Results for crystals that contain magnesium: minimum direct gap and mean nearest-neighbour distance

For 12 crystals that contain magnesium, the minimum direct gap and mean nearest-neighbour distance were calculated with LAK using VASP, and the results are given below. The mean atomic mass is not a calculated result but follows directly from the chemical formula.

| crystal | structure | minimum direct gap (eV) | mean nearest-neighbour distance (Å) | mean atomic mass (u) |
|---|---|---|---|---|
| MgSiO3 | Cmcm | 6.193 | 1.847 | 20.1 |
| Mg2PN3 | Cmc2_1 | 5.434 | 1.780 | 20.3 |
| Mg3ZnO4 | Pm-3m | 4.527 | 2.119 | 25.3 |
| MgZnO2 | P4/mmm | 3.821 | 2.131 | 30.4 |
| MgGeN2 | I-42d | 3.369 | 1.942 | 31.2 |
| Mg2Ge | antifluorite | 2.045 | 2.766 | 40.4 |
| MgSn2O5 | Cmcm | 2.933 | 2.015 | 42.7 |
| Mg3Sb2 | P-3m1 | 1.735 | 2.910 | 63.3 |
| BaMg2Sb2 | P-3m1 | 1.984 | 3.047 | 85.9 |
| MgPbSe2 | I4/mcm | 0.595 | 2.795 | 97.4 |
| MgCdTe2 | P-4m2 | 2.003 | 2.844 | 98.0 |
| BaMgTe4 | P2_1/c | 1.637 | 2.970 | 112.0 |

At the upper end of the range of mean nearest-neighbour distance lies BaMg2Sb2 with 3.047 Å. At the lower end lies Mg2PN3 with 1.780 Å. In general, a larger minimum direct gap goes with a smaller mean nearest-neighbour distance in this table, although the relation does not hold for every pair. One deviation is found for BaMg2Sb2 and MgPbSe2. The minimum direct gap is 1.984 eV for BaMg2Sb2 and 0.595 eV for MgPbSe2, while the mean nearest-neighbour distance is 3.047 Å and 2.795 Å, so the mean nearest-neighbour distance of BaMg2Sb2 is larger despite its larger minimum direct gap.